Sheets that contain hafnium: band gap and ionisation energy

Here are 7 sheets that contain hafnium. Their band gap and ionisation energy were calculated with TPSS in VASP. Relaxation was done separately, with PBE.

| crystal | band gap (eV) | ionisation energy (eV) |
|---|---|---|
| ZrHfSe4 | 0.587 | 5.69 |
| ZrHfSeS3 | 0.957 | 6.23 |
| Zr2Hf2Se5S3 | 0.739 | 5.88 |
| Hf2SeS3 | 0.999 | 6.13 |
| HfS2 | 1.373 | 6.49 |
| Hf2Se3S | 0.718 | 5.79 |
| ZrHfS4 | 1.270 | 6.52 |

The largest band gap belongs to HfS2 (1.373 eV) and the smallest to ZrHfSe4 (0.587 eV). Where the band gap is larger, the ionisation energy is mostly higher as well. An exception: Hf2SeS3 has a larger band gap than ZrHfSeS3 (0.999 eV, 0.957 eV), and still its ionisation energy is lower (6.13 eV, 6.23 eV).